For 9 crystals that contain oxygen, the following table gives the Debye temperature, bulk modulus and mean nearest-neighbour distance. These values come from calculations with SevenNet-l3i5, carried out in SevenNet 0.13.0.

| crystal | structure | elastic Debye temperature (K) | bulk modulus (GPa) | mean nearest-neighbour distance (Å) |
|---|---|---|---|---|
| ScAlO3 | cubic perovskite | 811.23 | 218.59 | 1.97 |
| HfTiN2O | Cc | 485.10 | 206.78 | 1.97 |
| ScZrTaO6 | P4_2nm | 543.87 | 196.92 | 2.03 |
| BaTaO3 | cubic perovskite | 413.93 | 182.98 | 2.24 |
| CdCuO2 | P4/mmm | 365.47 | 131.56 | 2.07 |
| Sr4ZrHfO8 | P2/m | 413.26 | 110.69 | 2.24 |
| CaZn3O4 | Amm2 | 312.97 | 99.49 | 2.01 |
| ZrHfGe2O8 | Pm | 313.12 | 88.36 | 1.85 |
| NaAu7O4 | C2/m | 104.71 | 63.50 | 2.05 |

Comparing the mean nearest-neighbour distance with the bulk modulus across the table, we find no consistent pattern connecting them.